I ran PBEsol calculations in VASP for 14 aluminium-doped crystals, and the table gives their density of states near the Fermi level and substitution energy.

| crystal | crystal structure | defect | DOS within 0.4 eV of the Fermi level (states/eV per atom) | substitution energy (eV) |
|---|---|---|---|---|
| ZrGaCo2 | Heusler | Al-doped, cell of 32 atoms | 0.600 | -0.2 |
| LaYZn5Pd5 | P3m1 | Al-doped, cell of 36 atoms | 0.431 | -0.2 |
| ZnCu | R-3m | Al-doped, cell of 32 atoms | 0.264 | -0.2 |
| AuSn | Cmcm | Al-doped, −1.5% biaxial strain in the (11-20) plane, cell of 32 atoms | 0.361 | -0.1 |
| SiGe2Sn | R3m | Al-doped, cell of 28 atoms | 0.122 | 0.0 |
| Ni4SiGe | Pmn2_1 | Al-doped, cell of 24 atoms | 0.442 | 0.1 |
| BaSrSi4 | P2/m | Al-doped, cell of 24 atoms | 0.333 | 0.1 |
| Ge | R-3 | Al-doped, cell of 32 atoms | 0.158 | 0.2 |
| W3Si5Ge | Fmm2 | Al-doped, cell of 27 atoms | 0.179 | 0.2 |
| VW2Si3Ge3 | Cm | Al-doped, cell of 27 atoms | 0.323 | 0.3 |
| BaRh2As2 | I4/mmm | Al-doped, cell of 25 atoms | 0.594 | 0.4 |
| Co3PdSi4 | R3 | Al-doped, cell of 32 atoms | 0.385 | 2.5 |
| CoCuSi2 | Pmc2_1 | Al-doped, cell of 32 atoms | 0.370 | 2.5 |
| NiSi2 | I4/mmm | Al-doped, −0.75% biaxial strain in the (001) plane, cell of 24 atoms | 0.309 | 3.1 |

In this table, the substitution energy and the density of states near the Fermi level show no clear relation. The mean density of states near the Fermi level is 0.245 states/eV per atom for the 5 crystals that contain germanium and 0.405 states/eV per atom for all other crystals in the table. In this set, Al-doped ZrGaCo2 has the highest density of states near the Fermi level and Al-doped SiGe2Sn the lowest density of states near the Fermi level, with values of 0.600 states/eV per atom and 0.122 states/eV per atom.